## Calculated surface energy, band gap and ionisation energy of films that contain zirconium

Using the unnamed code at the r2SCAN level, the surface energy, band gap and ionisation energy were obtained for 11 films that contain zirconium. They are listed below.

| crystal | crystal structure | film | surface energy (J/m²) | band gap (eV) | ionisation energy (eV) |
|---|---|---|---|---|---|
| ZrHf3O8(100) | Cmmm | 6.8 Å | 0.96 | 4.56 | 7.74 |
| ZrGe2O6(11-20) | P-31m | 9.8 Å | 1.40 | 4.22 | 7.85 |
| BaZrO3(100) | I4/mcm | 9.0 Å | 1.34 | 4.08 | 6.11 |
| ZrHfO4(100) | P2_1 | 15.3 Å | 1.81 | 4.02 | 7.53 |
| Li2MgZrO4(100) | I-4m2 | 10.5 Å | 1.04 | 3.61 | 5.44 |
| ZrTi3O8(010) | Cmmm | 9.8 Å | 0.98 | 1.90 | 7.36 |
| ZrSO(100) | P4/nmm | 10.7 Å | 0.97 | 1.88 | 6.17 |
| ZrSeO(001) | P2_13 | 11.6 Å | 1.27 | 1.84 | 4.74 |
| ZrGeTe4(110) | Cmc2_1 | 3.9 Å | 0.36 | 1.49 | 5.25 |
| Zr2TaSiC4(11-20) | P3m1 | 6.8 Å | 1.61 | 0.22 | 3.40 |
| SrZrO2(11-20) | R3m | 5.4 Å | 0.53 | 0.19 | 2.70 |

- The extremes of ionisation energy are ZrGe2O6(11-20) with 7.85 eV and SrZrO2(11-20) with 2.70 eV.
- The band gap and the ionisation energy tend to rise together.
- BaZrO3(100) and ZrTi3O8(010) go against this: BaZrO3(100) has the larger band gap (4.08 eV against 1.90 eV), yet its ionisation energy is lower (6.11 eV against 7.36 eV).